Films that contain aluminium and their minimum direct gap and ionisation energy

The table lists 16 films that contain aluminium. For each one it gives the minimum direct gap and ionisation energy. All values were calculated with r2SCAN in VASP 6.6.1. Before these calculations, the structures were relaxed with a different method, PBEsol.

| crystal | crystal structure | film | minimum direct gap (eV) | ionisation energy (eV) |
|---|---|---|---|---|
| NbAlO4(100) | C2/m | 17.4 Å | 3.735 | 8.0 |
| Al2O3(0001) | R-3c | 8.7 Å | 5.668 | 7.0 |
| AlPS4(100) | I-4 | 5.5 Å | 3.296 | 6.4 |
| AlN(10-10) | – | 8 Å, Al at the surface | 3.153 | 5.9 |
| AlGa2In2P5(11-20) | R3m | 7.9 Å | 1.939 | 5.6 |
| Al2GaAsP2(010) | Imm2 | 11.7 Å | 1.960 | 5.6 |
| Al2In3P5(100) | I-4m2 | 6.1 Å | 0.987 | 5.4 |
| AlGa4As3P2(11-20) | R3m | 7.9 Å | 1.825 | 5.4 |
| AlGa2P2N(100) | Imm2 | 7.2 Å | 0.799 | 5.3 |
| AlBSbAs(11-20) | R3m | 7.7 Å | 1.045 | 5.2 |
| Y2ScAlO6(11-20) | P-6m2 | 5.3 Å | 3.495 | 5.0 |
| AlIn2Sb2As(010) | Imm2 | 19.9 Å | 0.765 | 4.8 |
| Y2AlGaN4(010) | Cm | 3.5 Å | 2.059 | 3.8 |
| Sc3AlN4(100) | I4/mmm | 4.4 Å | 1.317 | 3.6 |
| YScAlN3(11-20) | P3m1 | 6.4 Å | 1.758 | 3.4 |
| CaAlAs(11-20) | P3m1 | 7.9 Å | 0.671 | 3.3 |

The minimum direct gap is largest for Al2O3(0001) (5.668 eV) and smallest for CaAlAs(11-20) (0.671 eV). Compare the minimum direct gap and ionisation energy columns. Mostly, where the minimum direct gap is larger, the ionisation energy is higher too. Take Y2AlGaN4(010) and Al2In3P5(100). The minimum direct gap of Y2AlGaN4(010) is larger (2.059 eV vs. 0.987 eV), but its ionisation energy is lower (3.8 eV vs. 5.4 eV). This goes against the trend. The mean minimum direct gap is 4.299 eV for the 3 crystals that contain oxygen. It is 1.660 eV for the remaining crystals.